Volume per atom, Young's modulus and formation energy for a set of crystals that contain sulfur

This table holds calculated volume per atom, Young's modulus and formation energy for 12 crystals that contain sulfur. The method is PET-MAD-S 1.6+D3(BJ), the program UPET 0.3.1.

\begin{tabular}{lrrr}
\hline
crystal & volume per atom (Å³) & Young's modulus (GPa) & formation energy (eV/atom) \\
\hline
HfPtS4 (P2/m) & 20.53 & 61 & -1.1192 \\
In2TeS (Pmn2\_1) & 27.77 & 46 & -0.5497 \\
GaIn3Se2S2 (P3m1) & 26.54 & 44 & -0.6923 \\
Hf4TeSe6S (Pm) & 25.49 & 53 & -1.5207 \\
Ga2HgS4 (Ama2) & 22.49 & 52 & -0.7072 \\
Bi2S2BrCl (Pmn2\_1) & 26.60 & 31 & -0.8402 \\
Bi4S4BrCl3 (Pm) & 26.21 & 31 & -0.8599 \\
CaHfS3 (R32) & 23.07 & 85 & -2.0892 \\
Hg4Se3S (Cm) & 26.74 & 27 & -0.2465 \\
Hf2Se3S (Cm) & 24.54 & 54 & -1.6350 \\
Bi4S4Br3Cl (Pm) & 27.08 & 31 & -0.8213 \\
GeSn2Se3S3 (P31m) & 23.45 & 47 & -0.4037 \\
\hline
\end{tabular}

Crystals with a higher Young's modulus mostly have a smaller volume per atom. In2TeS and Bi2S2BrCl run against this: In2TeS has the higher Young's modulus (46 GPa against 31 GPa), yet its volume per atom is larger (27.77 Å³ against 26.60 Å³). CaHfS3 has the highest Young's modulus, 85 GPa, and Hg4Se3S the lowest, 27 GPa. Averaged over the 4 crystals that contain hafnium, the Young's modulus is 63 GPa, against 39 GPa for the others.